## Table of mean nearest-neighbour distance, density and minimum direct gap for crystals of space group R-3m

The table lists the mean nearest-neighbour distance, density and minimum direct gap of 10 crystals of space group R-3m. All values were calculated with vdW-DF-C09 in SIESTA 5.4.2.

\begin{tabular}{lrrr}
\hline
crystal & mean nearest-neighbour distance (Å) & density (g/cm³) & minimum direct gap (eV) \\
\hline
LiAlO2 & 1.978 & 3.3 & 6.26 \\
HgPbO2 & 2.123 & 9.1 & 1.69 \\
BaHgO2 & 2.144 & 6.8 & 2.96 \\
KGaO2 & 2.202 & 4.8 & 3.22 \\
NaScO2 & 2.202 & 3.6 & 4.72 \\
GaS & 2.362 & 3.9 & 1.48 \\
Sc2Se3 & 2.640 & 4.6 & 1.78 \\
CsScSe2 & 2.921 & 5.0 & 1.95 \\
NaBiSe2 & 2.977 & 6.1 & 1.29 \\
CsBiSe2 & 3.113 & 6.3 & 1.42 \\
\hline
\end{tabular}

Of all crystals in the table, CsBiSe2 has the largest mean nearest-neighbour distance, at 3.113 Å. The smallest mean nearest-neighbour distance belongs to LiAlO2, at 1.978 Å. The mean nearest-neighbour distance and the minimum direct gap tend to move in opposite directions. Where the mean nearest-neighbour distance is larger, the minimum direct gap is mostly smaller. KGaO2 and HgPbO2 go against this tendency. The mean nearest-neighbour distance of KGaO2 is larger, 2.202 Å against 2.123 Å. Yet its minimum direct gap is larger, 3.22 eV against 1.69 eV.